## Calculated mean nearest-neighbour distance, work function and density of states near the Fermi level of films that contain cadmium

Here are the calculated mean nearest-neighbour distance, work function and density of states near the Fermi level of 16 films that contain cadmium. Method: PBEsol, run in the unnamed code.

| crystal | crystal structure | film | mean nearest-neighbour distance (Å) | work function (eV) | DOS within 0.2 eV of the Fermi level (states/eV per atom) |
|---|---|---|---|---|---|
| ThZr2Cd6(11-20) | – | 8 Å, Zr at the surface | 2.97 | 4.29 | 1.39 |
| Cd2Ag4Pd21(10-11) | – | 11 Å, Cd at the surface | 2.70 | 4.76 | 1.36 |
| ThCd2(11-20) | – | 8 Å, Th at the surface | 3.05 | 4.03 | 1.10 |
| Th3Cd4Hg2(11-20) | – | 7 Å, Cd at the surface | 3.01 | 3.98 | 1.08 |
| NbCd3(111) | Cu3Au type | 9.8 Å | 2.86 | 4.17 | 0.95 |
| Nb5Zn6Cd9(111) | – | 12 Å, Zn at the surface | 2.84 | 3.90 | 0.84 |
| Nb5Cd9Ag6(111) | – | 12 Å, Ag at the surface | 2.90 | 4.32 | 0.77 |
| Cd4TeS3(11-20) | R-3m | 5.8 Å | 2.69 | 4.95 | 0.42 |
| Mg2CdHg3(001) | – | 14 Å, Cd at the surface | 2.96 | 4.03 | 0.38 |
| BaMgCdGe2(100) | – | 9 Å, Cd at the surface | 2.80 | 3.41 | 0.37 |
| Cd3SeS2(11-20) | P-3m1 | 5.8 Å | 2.67 | 4.99 | 0.34 |
| Cd5HgO6(010) | C2/m | 5.0 Å | 2.28 | 4.60 | 0.31 |
| Cd3Ag5Au(110) | – | 12 Å, Cd at the surface | 2.86 | 4.20 | 0.31 |
| CdO(001) | rock salt | 4.7 Å | 2.33 | 4.97 | 0.11 |
| CdSe(110) | – | 8 Å, Se at the surface | 2.65 | 5.02 | 0.08 |
| ZnCdO2(110) | P4/mmm | 9.0 Å | 2.16 | 4.70 | 0.07 |

The mean nearest-neighbour distance and the density of states near the Fermi level mostly go together: a larger mean nearest-neighbour distance usually means a higher density of states near the Fermi level. Compare Mg2CdHg3(001) and Cd2Ag4Pd21(10-11). Mg2CdHg3(001) has a larger mean nearest-neighbour distance (2.96 Å, against 2.70 Å for Cd2Ag4Pd21(10-11)), but a lower density of states near the Fermi level (0.38 states/eV per atom, against 1.36 states/eV per atom). With 2.84 Å and 2.86 Å, Nb5Zn6Cd9(111) and Cd3Ag5Au(110) are nearly equal in mean nearest-neighbour distance. Their density of states near the Fermi level is not: 0.84 states/eV per atom versus 0.31 states/eV per atom. Of the crystals, 3 contain thorium. Their mean density of states near the Fermi level is 1.19 states/eV per atom, against 0.49 states/eV per atom for the others.